**Effective electron mass and mean nearest-neighbour distance computed for crystals of space group P6_3/mmc that contain oxygen**

The table lists the effective electron mass and mean nearest-neighbour distance of 8 crystals of space group P6_3/mmc that contain oxygen, calculated with PBE in Quantum ESPRESSO 7.5. The mean atomic mass was obtained from the formula and is not an output of the runs.

| crystal | electron mass (mₑ) | mean atomic mass (u) | mean nearest-neighbour distance (Å) |
|---|---|---|---|
| SiO2 | 0.587 | 20.0 | 1.616 |
| LiO | 0.894 | 11.5 | 1.810 |
| Cs3IO | 0.343 | 108.3 | 3.110 |
| YScO3 | 0.929 | 36.4 | 2.114 |
| ScInO3 | 0.296 | 41.6 | 2.101 |
| GaCuO2 | 0.458 | 41.3 | 1.906 |
| Cs3ClO | 0.398 | 90.0 | 3.039 |
| GaInO3 | 0.180 | 46.5 | 2.015 |

YScO3 has the largest effective electron mass in the table, 0.929 mₑ, and GaInO3 has the smallest effective electron mass, 0.180 mₑ. There is a tendency for the mean atomic mass to be lower when the effective electron mass is larger. Cs3IO and GaInO3 go against this tendency. Cs3IO has the larger effective electron mass (0.343 mₑ against 0.180 mₑ), yet its mean atomic mass is higher: 108.3 u against 46.5 u.